Arsenic-doped crystals: distance to the site's neighbours and substitution energy

The table below lists the distance to the site's neighbours and substitution energy of 11 arsenic-doped crystals, all calculated with PBE in VASP 6.6.1.

| crystal | crystal structure | defect | mean distance to neighbours (Å) | substitution energy (eV) |
|---|---|---|---|---|
| Mo3Sb7 | Im-3m | As-doped, cell of 40 atoms | 2.879 | -0.1 |
| YPtSb | half-Heusler | As-doped, cell of 24 atoms | 2.860 | 0.4 |
| Al3In3Sb4P2 | P3m1 | As-doped, cell of 36 atoms | 2.702 | -0.1 |
| InP | zinc blende | As-doped, cell of 32 atoms | 2.651 | 0.0 |
| IrSi | Pnma | As-doped, cell of 32 atoms | 2.626 | 0.9 |
| KNbSe2 | P6_3/mmc | As-doped, −2% biaxial strain in the (0001) plane, cell of 32 atoms | 2.622 | 1.3 |
| CoSi | P2_13 | As-doped, cell of 32 atoms | 2.579 | 1.5 |
| Si3Ge2 | Cm | As-doped, cell of 30 atoms | 2.485 | 0.6 |
| GaCuTeS | I2_12_12_1 | As-doped, cell of 32 atoms | 2.417 | 1.0 |
| CoSi2 | fluorite | As-doped, cell of 24 atoms | 2.337 | 0.8 |
| NiMoP | P-62m | As-doped, cell of 27 atoms | 2.307 | 1.2 |

The distance to the site's neighbours and the substitution energy tend to move in opposite directions: crystals with a larger distance to the site's neighbours usually have a lower substitution energy. As-doped KNbSe2 and As-doped CoSi2 go against the tendency. Although the distance to the site's neighbours of As-doped KNbSe2 is larger (2.622 Å versus 2.337 Å), its substitution energy is higher than that of As-doped CoSi2 (1.3 eV versus 0.8 eV). Likewise, As-doped IrSi has a larger distance to the site's neighbours than As-doped Si3Ge2 (2.626 Å and 2.485 Å), while its substitution energy is higher: 0.9 eV for As-doped IrSi and 0.6 eV for As-doped Si3Ge2. The 3 crystals that contain antimony have a mean substitution energy of 0.1 eV, the others one of 0.9 eV.